**Debye temperature, maximum zone-centre phonon frequency without LO shift and Poisson's ratio across crystals of space group C2/m that contain oxygen**

Below are Debye temperature, maximum zone-centre phonon frequency without LO shift and Poisson's ratio of 16 crystals of space group C2/m that contain oxygen. All values come from SevenNet-l3i5 calculations in SevenNet 0.13.0.

```
crystal,elastic Debye temperature (K),"max. phonon at Γ, no LO shift (cm⁻¹)",Poisson's ratio
La2YAg3O6,263,577,0.382
LaInAu2O4,207,600,0.400
La2YAu3O6,203,607,0.409
LaScAu2O4,235,612,0.390
Sr2PtSeO6,269,624,0.321
LaGaAu2O4,233,627,0.379
Ca2BiSbO6,396,650,0.330
Ca2Ge3O8,511,666,0.312
Sc2NbCoO6,415,670,0.315
SiGePb2O8,463,689,0.279
ScGaO3,547,692,0.308
TiV3O8,674,740,0.328
Lu2Sn2O7,311,863,0.355
Nb8Ag2O21,451,880,0.372
Ag2Sb8O21,402,883,0.362
TaSbO5,474,940,0.321
```

The highest maximum zone-centre phonon frequency without LO shift is found for TaSbO5 and the lowest maximum zone-centre phonon frequency without LO shift for La2YAg3O6, at 940 cm⁻¹ and 577 cm⁻¹. In most cases, the maximum zone-centre phonon frequency without LO shift increases as the Debye temperature does. The trend does not hold for Ca2Ge3O8 and Lu2Sn2O7. With 511 K against 311 K, the Debye temperature of Ca2Ge3O8 is higher, while its maximum zone-centre phonon frequency without LO shift, 666 cm⁻¹ against 863 cm⁻¹, is lower.